### Isotopically pure lattice thermal conductivity at 300 K and elastic constant C33 of crystals of space group I4/mmm

For 9 crystals of space group I4/mmm, we calculated the isotopically pure lattice thermal conductivity at 300 K and elastic constant C33 with PBEsol, using Quantum ESPRESSO 7.5, and collect the results here.

| crystal | lattice thermal conductivity at 300 K, single isotopes (W/(m K)) | C33 (GPa) |
|---|---|---|
| Sr2ZnN2 | 6.8 | 183.7 |
| Cs2HgO2 | 1.2 | 58.8 |
| MgC2 | 16.1 | 371.2 |
| K2MgF4 | 3.1 | 91.8 |
| Sr2TiO4 | 5.3 | 249.6 |
| Sr2HgN2 | 6.7 | 194.4 |
| Na2HgO2 | 5.2 | 172.3 |
| Li2CN2 | 15.0 | 139.5 |
| Ba2ZnN2 | 2.6 | 135.2 |

Of all entries, MgC2 has the highest elastic constant C33, at 371.2 GPa, and Cs2HgO2 the lowest, at 58.8 GPa. Crystals with a higher isotopically pure lattice thermal conductivity at 300 K tend to have a higher elastic constant C33 as well. Despite an isotopically pure lattice thermal conductivity at 300 K of 15.0 W/(m K), higher than the 5.3 W/(m K) of Sr2TiO4, Li2CN2 has an elastic constant C33 of 139.5 GPa, which is lower than the 249.6 GPa of Sr2TiO4.